## Table of transverse speed of sound, Young's modulus, bulk modulus and Poisson's ratio for crystals of space group C2/m that contain oxygen

The table below lists the transverse speed of sound, Young's modulus, bulk modulus and Poisson's ratio of 14 crystals of space group C2/m that contain oxygen, all calculated with MACE-MPA-0 in MACE.

| crystal | transverse speed of sound (km/s) | Young's modulus (GPa) | bulk modulus (GPa) | Poisson's ratio |
|---|---|---|---|---|
| MgCdSe2O8 | 2.66 | 74.78 | 53 | 0.27 |
| LiAg3Rh2O6 | 2.33 | 97.80 | 92 | 0.32 |
| In2Ag3BiO6 | 1.92 | 72.53 | 92 | 0.37 |
| SrRuO3 | 1.67 | 47.12 | 115 | 0.43 |
| LaMg2NbO6 | 3.03 | 111.17 | 119 | 0.34 |
| MgCd6O7 | 2.51 | 123.95 | 123 | 0.33 |
| La5YTa2O14 | 3.09 | 168.66 | 126 | 0.28 |
| ZrGeO4 | 2.33 | 71.43 | 128 | 0.41 |
| Ga4SnO8 | 3.34 | 162.06 | 137 | 0.30 |
| HfGeO4 | 2.06 | 79.80 | 141 | 0.41 |
| AlInO3 | 3.54 | 168.90 | 141 | 0.30 |
| ScInSi2O7 | 4.02 | 171.66 | 151 | 0.31 |
| LuYO3 | 2.55 | 136.90 | 153 | 0.35 |
| Sr2HfRuO6 | 2.79 | 143.94 | 157 | 0.35 |

The Young's modulus ranges from 47.12 GPa for SrRuO3 up to 171.66 GPa for ScInSi2O7. As a rule, though not without exceptions, the crystals whose transverse speed of sound is higher are also those whose Young's modulus is higher. Not every pair follows the trend. Compare MgCdSe2O8 and LiAg3Rh2O6: the transverse speed of sound is 2.66 km/s for MgCdSe2O8 and 2.33 km/s for LiAg3Rh2O6, while the Young's modulus is 74.78 GPa and 97.80 GPa, so here the Young's modulus is lower for the crystal whose transverse speed of sound is higher. LaMg2NbO6 and La5YTa2O14 have nearly equal transverse speeds of sound, 3.03 km/s and 3.09 km/s, yet quite different Young's moduli, 111.17 GPa and 168.66 GPa.